Calculated values of density of states near the Fermi level and formation energy are reported here for 16 crystals that contain nickel. All calculations used LDA as implemented in the unnamed plane-wave code.

```
crystal     structure  DOS within 0.2 eV of the Fermi level (states/eV per atom)  formation energy (eV/atom)
Li2FeNiO4       I-4m2                                                       0.69                      -1.707
Ti2NiCu        P2_1/m                                                       0.67                      -0.260
Co2Ni2Pd         I4mm                                                       1.17                       0.060
Al2Ni5Cu       I4/mmm                                                       0.72                      -0.456
NiC6           P6/mmm                                                       0.06                       0.333
SrTiNiAs2       I-4m2                                                       0.22                      -0.943
NiPt2RuSi2       R-3m                                                       0.91                      -0.093
NiPtSi2        Pmc2_1                                                       0.24                      -0.674
CoNi2W2Si4       P3m1                                                       0.32                      -0.121
CdNiO2           P3m1                                                       0.64                      -0.814
ZnNiCu2        P4/mmm                                                       0.27                      -0.145
NiCuPdSb         Pmmm                                                       0.66                      -0.141
SrNiWAs2        I-4m2                                                       0.75                      -0.466
NiGe             Pnma                                                       0.29                      -0.386
HfNi5           F-43m                                                       1.06                      -0.369
Mn2FeNi        P4/mmm                                                       1.33                      -0.022
```

Sorting the entries by formation energy does not produce any clear trend in density of states near the Fermi level. Mn2FeNi has the highest density of states near the Fermi level, at 1.33 states/eV per atom. NiC6 has the lowest, at 0.06 states/eV per atom.